# Calculated minimum direct gaps of crystals of space group P2 that contain oxygen

The table lists the minimum direct gaps of 7 crystals of space group P2 that contain oxygen, as calculated with PBE0 in VASP. The geometries used here had been relaxed with PBE. Mean atomic masses are obtained from the formulas alone and were not calculated.

| crystal | mean atomic mass (u) | minimum direct gap (eV) |
|---|---|---|
| SnSiO4 | 35.1 | 5.28 |
| LuScTa2O8 | 59.2 | 6.46 |
| MgZnW2O8 | 48.8 | 5.34 |
| LaYTa2O8 | 59.8 | 6.50 |
| MgCdW2O8 | 52.7 | 5.35 |
| LaScTa2O8 | 56.1 | 6.36 |
| LaTa2AlO8 | 54.6 | 6.04 |

The crystals are ranked identically by minimum direct gap and by mean atomic mass. Of all entries, the minimum direct gap is largest for LaYTa2O8 (6.50 eV) and smallest for SnSiO4 (5.28 eV). Averaged over the 4 crystals that contain tantalum, the minimum direct gap is 6.34 eV. For the other crystals the average is 5.32 eV.

Calculations of this kind do not show whether all of these crystals can be made. Some of them exist only on paper.